Below are the density, formation energy and mean nearest-neighbour distance of 19 crystals that contain copper. They come from PBEsol calculations in Quantum ESPRESSO.

```
crystal               density (g/cm³)  formation energy (eV/atom)  mean nearest-neighbour distance (Å)
LaCuPb (P6_3/mmc)               9.156                     -0.4171                               2.8921
NiCuPtMo9 (P4mm)               11.315                      0.0621                               2.7064
YCu (Pnma)                      6.133                     -0.2524                               2.7048
AlCuAg2 (I-4m2)                 8.591                     -0.0760                               2.7041
CuIr (NiAs type)               16.357                      0.1350                               2.6167
CdCuAgSiTe4 (I-4)               5.894                     -0.1049                               2.6047
Cu2AgPt (R3m)                  13.020                     -0.0019                               2.5684
Ti3Co2Cu (P4/mmm)               6.905                     -0.2814                               2.5534
Al4CuIr5 (P4/mmm)              14.225                     -0.7216                               2.5525
Ni6Cu2AuSn3 (P-3m1)            10.744                     -0.1532                               2.5392
Ti2ZnCuSi4 (P-4m2)              5.161                     -0.5151                               2.5170
Li2CuAgS2 (P-6m2)               4.445                     -0.5990                               2.5093
CuBr (zinc blende)              5.484                     -0.3216                               2.4163
MgCu2GeSe4 (I-42m)              5.044                     -0.4631                               2.4097
TaCu3SeS3 (R3m)                 5.576                     -0.5951                               2.3245
Ga2CuAuO4 (P-6m2)               8.415                     -1.3034                               1.9467
Al4CoCuO8 (F-43m)               4.499                     -2.3718                               1.9161
BaGaCuH6 (F-43m)                4.500                     -0.1235                               1.9113
BaSrLa2Cu2B2O10 (P4)            5.983                     -2.5531                               1.8392
```

LaCuPb has the largest mean nearest-neighbour distance, 2.8921 Å. BaSrLa2Cu2B2O10 has the smallest mean nearest-neighbour distance, 1.8392 Å. In most cases, a larger mean nearest-neighbour distance goes with a higher formation energy.

An exception is Al4CuIr5. Its mean nearest-neighbour distance of 2.5525 Å is larger than the 1.9113 Å of BaGaCuH6. Its formation energy of -0.7216 eV/atom is lower than the -0.1235 eV/atom of BaGaCuH6. The mean nearest-neighbour distance of Ga2CuAuO4 (1.9467 Å) is close to that of BaGaCuH6 (1.9113 Å). The formation energy, however, is -1.3034 eV/atom for Ga2CuAuO4 and -0.1235 eV/atom for BaGaCuH6.